# Net spin moment per atom, volume per atom and formation energy of crystals that contain indium

The following table covers 12 crystals that contain indium and gives their net spin moment per atom, volume per atom and formation energy as calculated with PBE in VASP. We take the mean atomic mass from the formula. It is not a calculation result.

\begin{tabular}{lrrrrr}
\hline
crystal & structure & net moment per atom (μB) & volume per atom (Å³) & formation energy (eV/atom) & mean atomic mass (u) \\
\hline
Eu3InO & Pm-3m & 4.224 & 25.50 & -1.391 & 117.3 \\
Ca3In7Ni2 & Cmmm & 0.000 & 24.73 & -0.325 & 86.8 \\
Cr6InP4 & P-6m2 & 0.168 & 12.81 & -0.314 & 50.1 \\
SrIn3Ni2Au & Pmmn & 0.000 & 21.45 & -0.272 & 106.6 \\
LuMnIn2Ni4 & R-3m & 0.532 & 15.28 & -0.242 & 86.8 \\
MnIn5Rh2 & P-1 & 0.425 & 19.67 & -0.155 & 104.4 \\
LaIn2Fe4Ni5 & P4/mbm & 0.987 & 14.56 & -0.087 & 73.8 \\
AlInCo2Cu2 & P-6m2 & 0.319 & 13.50 & 0.032 & 64.5 \\
InNi6Pb & Pmm2 & 0.000 & 13.34 & 0.045 & 84.3 \\
Hf3Cr2In3 & P6\_3/mcm & 0.000 & 20.02 & 0.084 & 123.0 \\
In3Tl4Co3 & Im-3m & 0.312 & 22.12 & 0.235 & 133.9 \\
Sr2Mn14In3 & R-3 & 0.007 & 17.74 & 0.336 & 67.8 \\
\hline
\end{tabular}

Sr2Mn14In3 has the highest formation energy in the table, at 0.336 eV/atom, and Eu3InO the lowest, at -1.391 eV/atom. We see no clear trend linking the formation energy to the volume per atom in these data. Volumes from PBE usually come out slightly larger than measured, which makes the densities slightly too low.